The 18 crystals of two elements in the following table are characterised by their density, mean nearest-neighbour distance and formation energy, each value being the result of a calculation with rev-vdW-DF2 in CP2K 2026.2.

| crystal | structure | density (g/cm³) | mean nearest-neighbour distance (Å) | formation energy (eV/atom) |
|---|---|---|---|---|
| WN | P6_3/mmc | 16.24 | 2.1674 | -0.48 |
| TiAu | P4/nmm | 12.10 | 2.7223 | -0.49 |
| PtGe2 | fluorite | 9.89 | 2.6473 | -0.27 |
| Nb2Mo3 | C2/m | 9.50 | 2.7577 | -0.09 |
| WS2 | R3m | 7.66 | 2.4148 | -1.02 |
| TaS2 | R-3m | 7.07 | 2.4687 | -1.28 |
| Zr2N | rutile | 6.70 | 2.2691 | -1.40 |
| ZrBr | R-3m | 5.64 | 2.7870 | -1.23 |
| BiI3 | P-31m | 5.56 | 3.1296 | -0.80 |
| Ge3N4 | I-43d | 5.55 | 1.8723 | -0.08 |
| ScI2 | fluorite | 5.02 | 3.1787 | -1.05 |
| MoS2 | R3m | 4.91 | 2.4210 | -1.06 |
| NbS2 | R3m | 4.47 | 2.4886 | -1.23 |
| ZnS | P6_222 | 4.46 | 2.3908 | -0.77 |
| ZnS | wurtzite | 4.03 | 2.3514 | -0.92 |
| Sr2N | R-3m | 3.54 | 2.6150 | -0.70 |
| TiS3 | P2_1/m | 3.25 | 2.2567 | -1.24 |
| BaSr4 | R-3m | 2.89 | 4.2593 | 0.00 |

Of the crystals listed, WN has the highest density, 16.24 g/cm³, and BaSr4 the lowest, at 2.89 g/cm³. The formation energy and the density of these crystals do not appear to be related in any clear way.